**Comparison of maximum shift of a host atom and outward shift of the neighbours across point defects in crystals that contain potassium**

The table lists the maximum shift of a host atom and outward shift of the neighbours of 12 point defects in crystals that contain potassium, calculated with PET-OMat-S in UPET 0.3.1.

```
crystal,crystal structure,defect,max. shift of a host atom (Å),mean outward shift of neighbours (Å)
KLiBi2O6,R3,"Li-on-Bi antisite (site 2 of 2), cell of 30 atoms",1.606,-0.41
K5SnAs3,P2_1/c,"As vacancy (6-fold site), cell of 35 atoms",0.294,-0.13
K3Ca2SbO6,Fddd,"Sb-on-Ca antisite, cell of 24 atoms",0.271,-0.04
KBiS2,R-3m,"S vacancy, cell of 27 atoms",0.192,-0.03
KNi2Se2,I4/mmm,"K vacancy, cell of 24 atoms",0.150,-0.02
K2NaGaP2,Ibam,"Ga-on-P antisite, cell of 24 atoms",0.119,0.00
KZnP,P6_3/mmc,"Zn vacancy, −1% biaxial strain in the (0001) plane, cell of 23 atoms",0.125,0.00
KInSn,half-Heusler,"Sn-on-In antisite, cell of 24 atoms",0.052,0.01
K2NaCl3,P-3m1,"Cl vacancy (next to 3 K and 3 Na), cell of 23 atoms",0.067,0.03
KBiF6,Ia-3,"K vacancy, cell of 31 atoms",0.074,0.05
KMgF3,cubic perovskite,"F vacancy, cell of 39 atoms",0.081,0.08
K2PdCl4,P4/mmm,"Cl vacancy, +0.75% biaxial strain in the (001) plane, cell of 27 atoms",0.148,0.08
```

- A larger outward shift of the neighbours generally goes with a smaller maximum shift of a host atom.
- The Cl vacancy in K2PdCl4 and the Sn-on-In antisite in KInSn depart from this. The Cl vacancy in K2PdCl4 has the larger outward shift of the neighbours (0.08 Å against 0.01 Å), yet its maximum shift of a host atom is larger (0.148 Å against 0.052 Å).
- The maximum shift of a host atom ranges from 0.052 Å for the Sn-on-In antisite in KInSn to 1.606 Å for the Li-on-Bi antisite in KLiBi2O6.